We report the volume per atom and density of 14 crystals that contain selenium, calculated at the PET-MAD-S 1.6 level with UPET 0.3.1. The mean atomic mass requires no calculation, as it is fixed by the chemical formula.

| crystal | mean atomic mass (u) | volume per atom (Å³) | density (g/cm³) |
|---|---|---|---|
| VCu3Se4 (I-43m) | 69.7 | 18.293 | 6.3 |
| CuSe (Cmcm) | 71.3 | 19.750 | 6.0 |
| MgBeSe2 (P6_3mc) | 47.8 | 21.600 | 3.7 |
| AlCuGeSe4 (I-4) | 68.4 | 23.473 | 4.8 |
| HfSnSe4 (Pc) | 102.2 | 23.809 | 7.1 |
| MgSnSe2 (R-3m) | 75.2 | 24.055 | 5.2 |
| Mg3Te2Se (Immm) | 67.8 | 24.353 | 4.6 |
| CdSe2 (Pa-3) | 90.1 | 24.770 | 6.0 |
| ZnCdSe2 (Pmn2_1) | 83.9 | 25.585 | 5.4 |
| KPt2Se3 (R-3m) | 111.0 | 25.816 | 7.1 |
| InAgSe2 (R3m) | 95.2 | 28.192 | 5.6 |
| Cd3HgSe4 (Pm) | 106.7 | 29.084 | 6.1 |
| Hg4TeSe2S (P3m1) | 140.0 | 30.241 | 7.7 |
| SiSe2 (Fd-3m) | 62.0 | 48.271 | 2.1 |

Across the table, the density spans from 2.1 g/cm³ in SiSe2 up to 7.7 g/cm³ in Hg4TeSe2S. A higher mean atomic mass is, for the most part, accompanied by a higher density. InAgSe2 and VCu3Se4 run counter to this tendency. The mean atomic mass of InAgSe2 (95.2 u) exceeds that of VCu3Se4 (69.7 u), whereas the density of InAgSe2 (5.6 g/cm³) is lower than that of VCu3Se4 (6.3 g/cm³). Although its atoms are heavier, InAgSe2 is the less dense of the two because they occupy more space, with a volume per atom of 28.192 Å³ against 18.293 Å³ for VCu3Se4. A further exception is found for ZnCdSe2 and CuSe: ZnCdSe2 has the higher mean atomic mass of the two (83.9 u against 71.3 u), yet its density (5.4 g/cm³) is lower than that of CuSe (6.0 g/cm³). The lower density of ZnCdSe2 relative to CuSe, despite its heavier atoms, arises entirely from its larger volume per atom (25.585 Å³ against 19.750 Å³). The 3 crystals that contain magnesium have a mean density of 4.5 g/cm³, compared with 5.8 g/cm³ for the remainder.